## Results for crystals of the NiAs type: volume per atom and lattice parameter c

The table lists the volume per atom and lattice parameter c of 12 crystals of the NiAs type, calculated with LDA in Quantum ESPRESSO.

```
crystal,volume per atom (Å³),c (Å)
PdSb,19.8,5.537
MnBi,20.7,5.544
ZnAu,17.4,5.343
ZrS,16.8,6.963
CuSn,17.7,4.925
SiC,8.2,4.702
HgTe,26.8,7.263
TiSi,16.0,6.494
AlRh,13.5,7.783
LiAu,17.0,5.321
MnAs,14.0,5.250
CdAu,20.7,5.358
```

No consistent tendency linking the volume per atom to the lattice parameter c is observed in the table.